On the mean nearest-neighbour distance and density of states near the Fermi level of crystals that contain nickel

Set out below are the mean nearest-neighbour distance and density of states near the Fermi level of 9 crystals that contain nickel. Every value was calculated with Quantum ESPRESSO 7.5, using RPBE.

```
crystal      structure  mean nearest-neighbour distance (Å)  DOS within 0.2 eV of the Fermi level (states/eV per atom)
TaNi2Ru         P4/mmm                                2.640                                                      0.899
NiSi2         fluorite                                2.370                                                      0.304
HfNi2      cubic Laves                                2.615                                                      0.622
ScNi2      cubic Laves                                2.615                                                      0.810
NiB          NiAs type                                1.935                                                      0.565
Ni2AgSn        Heusler                                2.711                                                      0.621
NiSiGe    half-Heusler                                2.445                                                      0.353
Al3Ni2Rh         P-3m1                                2.548                                                      0.581
ZrNi2      cubic Laves                                2.631                                                      1.041
```

The extremes of density of states near the Fermi level are found in ZrNi2 (1.041 states/eV per atom) and NiSi2 (0.304 states/eV per atom). The density of states near the Fermi level and the mean nearest-neighbour distance broadly rise together: where the one is higher, the other is usually larger as well. Compare ScNi2 with Ni2AgSn: the density of states near the Fermi level is higher for ScNi2 (0.810 states/eV per atom, against 0.621 states/eV per atom), whereas the mean nearest-neighbour distance is smaller (2.615 Å, against 2.711 Å).